In the table, 13 crystals that contain vanadium appear with their shear modulus, density, Debye temperature and Poisson's ratio. Each value was calculated with PET-OMat-S in UPET.

| crystal | shear modulus (GPa) | density (g/cm³) | elastic Debye temperature (K) | Poisson's ratio |
|---|---|---|---|---|
| VO2 (P2_1/c) | 97.7 | 4.737 | 708 | 0.30 |
| Ta2NbVN4 (Pmm2) | 219.6 | 11.148 | 669 | 0.23 |
| TaV4RuO12 (Cmmm) | 96.9 | 5.792 | 615 | 0.29 |
| ScVSi2 (Pmc2_1) | 82.2 | 4.102 | 594 | 0.23 |
| NbVP2 (Imm2) | 105.0 | 5.780 | 573 | 0.24 |
| Zr2HfVN4 (C2/m) | 127.4 | 8.583 | 569 | 0.27 |
| TaVMoP3 (P3m1) | 122.4 | 7.973 | 529 | 0.23 |
| NaMgVO4 (Cmcm) | 41.5 | 3.093 | 525 | 0.28 |
| TiVSi2 (Pmmm) | 61.1 | 4.660 | 503 | 0.32 |
| HfTaVC2 (R3m) | 130.8 | 11.418 | 480 | 0.25 |
| Li2NbVO6 (R3) | 38.9 | 4.040 | 474 | 0.33 |
| V2CrRh5 (Cm) | 101.7 | 10.219 | 439 | 0.29 |
| TiVSi2 (Immm) | 39.4 | 4.653 | 407 | 0.38 |

At one end of the range stood HfTaVC2, with a density of 11.418 g/cm³, the highest density in the table. At the other end stood NaMgVO4, with 3.093 g/cm³. As a rule, though not without exceptions, the crystals with the higher density were also those with the higher shear modulus. This did not hold for V2CrRh5 and TaVMoP3. Although the density was higher for V2CrRh5 (10.219 g/cm³) than for TaVMoP3 (7.973 g/cm³), the shear modulus of V2CrRh5 (101.7 GPa) was lower than that of TaVMoP3 (122.4 GPa). Averaged over the 4 crystals that contain tantalum, the density was 9.083 g/cm³. The remaining crystals averaged 5.541 g/cm³.